The table lists the change in volume per atom and distance to the site's neighbours of 8 point defects in crystals that contain sulfur, calculated with SevenNet-0+D3(BJ) in SevenNet.

| crystal | crystal structure | defect | change in volume (%) | mean distance to neighbours (Å) |
|---|---|---|---|---|
| Ga2In2SeS3 | P3m1 | Cl-doped, cell of 32 atoms | -0.2 | 2.662 |
| Ga4TeSe2S | P3m1 | Ge-doped, cell of 32 atoms | -0.5 | 2.595 |
| Mo4Te3Se2S3 | P3m1 | I-doped, cell of 36 atoms | 0.2 | 2.711 |
| ZrS3 | P2_1/m | 12.5% V, +2% biaxial strain in the (001) plane | -0.9 | 2.538 |
| GeS2 | P4_2/nmc | Pb-doped, cell of 54 atoms | 2.2 | 2.538 |
| YBi2SbS6 | Cm | 8.33% Br | 3.4 | 3.104 |
| Zn2CdHgS4 | P3m1 | Cu-doped, cell of 32 atoms | -0.8 | 2.316 |
| ZrHfS4 | P-3m1 | Al-doped, cell of 24 atoms | -0.7 | 2.449 |

Crystals with a larger distance to the site's neighbours mostly have a larger change in volume per atom as well. The tendency does not hold for Cl-doped Ga2In2SeS3 and Pb-doped GeS2. Although Cl-doped Ga2In2SeS3 has a larger distance to the site's neighbours (2.662 Å against 2.538 Å), its change in volume per atom of -0.2 % is smaller than the 2.2 % of Pb-doped GeS2. The change in volume per atom is largest for YBi2SbS6 with 8.33% Br, at 3.4 %, and smallest for ZrS3 with 12.5% V, at -0.9 %.